## Crystals that contain selenium and their calculated effective electron mass and band gap

The following table reports calculated effective electron mass and band gap for 9 crystals that contain selenium. The calculations were made with PBEsol, and FLEUR was used throughout. Before these calculations, the structures were relaxed with a different method, PBE. The mean atomic mass given in the table is determined by the composition alone and does not derive from the calculations.

```
crystal,structure,electron mass (mₑ),mean atomic mass (u),band gap (eV)
Pb2SeS,Pmm2,0.12,131,0.38
CdSe,wurtzite,0.05,96,0.42
ZnCdTeSe,P3m1,0.06,96,0.54
AlGaAg2Se4,I-4,0.08,79,0.54
MgPb2SeS2,Imm2,0.22,97,0.65
MgPbSeS,R3m,0.27,86,0.74
RbBiSe2,R-3m,0.17,113,1.00
NaBiTeSe,P3m1,0.53,110,1.15
AlAgSeS,I2_12_12_1,0.16,61,1.33
```

Crystals with a larger band gap tend, on the whole, to have a larger effective electron mass as well. The tendency does not hold for AlAgSeS and MgPbSeS. With a band gap of 1.33 eV, AlAgSeS lies above MgPbSeS at 0.74 eV, yet the effective electron mass of AlAgSeS is smaller, with 0.16 mₑ against 0.27 mₑ.

A further exception is found in ZnCdTeSe and Pb2SeS: ZnCdTeSe has the larger band gap (0.54 eV against 0.38 eV), yet its effective electron mass (0.06 mₑ) is smaller than that of Pb2SeS (0.12 mₑ). At the upper end of the range in band gap stands AlAgSeS, with 1.33 eV. At the lower end stands Pb2SeS, with 0.38 eV.